Defect formation energy, outward shift of the neighbours and maximum shift of a host atom in a set of point defects in crystals that contain manganese

The defect formation energy, outward shift of the neighbours and maximum shift of a host atom shown below were not measured but calculated, with PET-OMat-S in UPET, for 20 point defects in crystals that contain manganese.

| crystal | crystal structure | defect | defect formation energy (eV) | mean outward shift of neighbours (Å) | max. shift of a host atom (Å) |
|---|---|---|---|---|---|
| LaMnSi2 | Cmcm | La vacancy, cell of 31 atoms | 3.978 | −0.025 | 0.1 |
| Mg3MnTe4 | P-4m2 | Te vacancy (next to 4 Mg), cell of 31 atoms | 3.600 | −0.255 | 0.7 |
| LaMn2Ge2 | I4/mmm | Ge vacancy, cell of 24 atoms | 2.904 | −0.090 | 0.1 |
| MnSi | P2_13 | Si-on-Mn antisite, cell of 32 atoms | 2.679 | 0.029 | 0.2 |
| MnRu3 | P6_3/mmc | Mn vacancy, cell of 23 atoms | 2.634 | −0.006 | 0.0 |
| Hf2Mn | Fd-3m | Hf vacancy (6-fold site), cell of 23 atoms | 2.513 | −0.114 | 0.1 |
| MnNiP | P-62m | P-on-Mn antisite, cell of 27 atoms | 2.448 | 0.030 | 0.4 |
| Ta4MnS8 | P6_3/mmc | Mn-on-Ta antisite (site 2 of 2), cell of 26 atoms | 2.317 | −0.107 | 0.1 |
| MnCoNi6 | P4/mmm | Mn vacancy, cell of 31 atoms | 1.969 | −0.036 | 0.1 |
| Mn3W3C | Fd-3m | Mn vacancy (12-fold site), cell of 27 atoms | 1.832 | −0.012 | 0.1 |
| Mn2GaCo4Si | R-3m | Mn-on-Si antisite, cell of 32 atoms | 1.759 | 0.024 | 0.0 |
| Mn3Ir | P6_3/mmc | Mn-on-Ir antisite, cell of 24 atoms | 1.216 | −0.034 | 0.0 |
| LiMn2InTe4 | I-42m | Mn vacancy, cell of 31 atoms | 1.021 | −0.112 | 0.2 |
| MnHg | CsCl type | Hg vacancy, cell of 31 atoms | 0.923 | −0.054 | 0.1 |
| Mn2CoGe | F-43m | Mn-on-Ge antisite, cell of 32 atoms | 0.839 | −0.037 | 0.1 |
| MnNiSb | half-Heusler | Mn vacancy, cell of 23 atoms | 0.770 | 0.056 | 0.1 |
| MnFe2Ge | R-3m | Ge-on-Mn antisite, cell of 32 atoms | 0.631 | −0.017 | 0.1 |
| MnAlAu2 | Heusler | Mn vacancy, cell of 31 atoms | 0.149 | −0.124 | 0.1 |
| Mn2SeS | R-3m | S-on-Se antisite, cell of 28 atoms | −0.274 | −0.099 | 0.1 |
| Na4MnSN2 | P4/mmm | S-on-N antisite, cell of 32 atoms | −1.083 | 0.162 | 1.2 |

- Reading down the column, we find that the defect formation energy is highest for the La vacancy in LaMnSi2, at 3.978 eV, and lowest for the S-on-N antisite in Na4MnSN2, at −1.083 eV.
- If we compare the defect formation energy with the outward shift of the neighbours, no clear pattern appears in these data.
- It can also help to split the table into groups. The 3 crystals that contain sulfur have a mean defect formation energy of 0.320 eV, while the rest have a mean of 1.874 eV.

We treat every defect as neutral, and the energies assume that atoms are exchanged with the pure elements.